Mean nearest-neighbour distance, ionisation energy and electron affinity of single layers

We used CP2K with LDA to calculate the mean nearest-neighbour distance, ionisation energy and electron affinity of 9 single layers, and the table summarizes what came out.

```
crystal,mean nearest-neighbour distance (Å),ionisation energy (eV),electron affinity (eV)
CdF2,2.2345,9.0,5.3
BiBrO,2.5977,7.7,5.4
BiSbBr2O2,2.5275,7.2,5.5
CrCl3,2.2991,6.5,4.8
CrBr3,2.4614,6.3,4.8
CrI3,2.6786,5.8,4.6
AlN,1.7786,5.5,2.1
GaSbTe2Se,2.7829,5.3,5.2
GeBiSbTe4,2.9752,5.2,4.3
```

- As a rule, though not in every case, the crystals with a larger electron affinity are also those with a higher ionisation energy.
- BiSbBr2O2 and CdF2 run against this tendency. Although the electron affinity of BiSbBr2O2 is larger, 5.5 eV as against 5.3 eV, its ionisation energy (7.2 eV) is lower than that of CdF2 (9.0 eV).
- The same holds for GaSbTe2Se relative to CrI3, where the electron affinity is larger for GaSbTe2Se (5.2 eV versus 4.6 eV) while the ionisation energy is lower for GaSbTe2Se, at 5.3 eV against 5.8 eV.
- The largest electron affinity in the table belongs to BiSbBr2O2, at 5.5 eV, while AlN has the smallest, at 2.1 eV.
- Although the electron affinity is almost identical for CdF2 (5.3 eV) and GaSbTe2Se (5.2 eV), the ionisation energy is 9.0 eV for the former and 5.3 eV for the latter.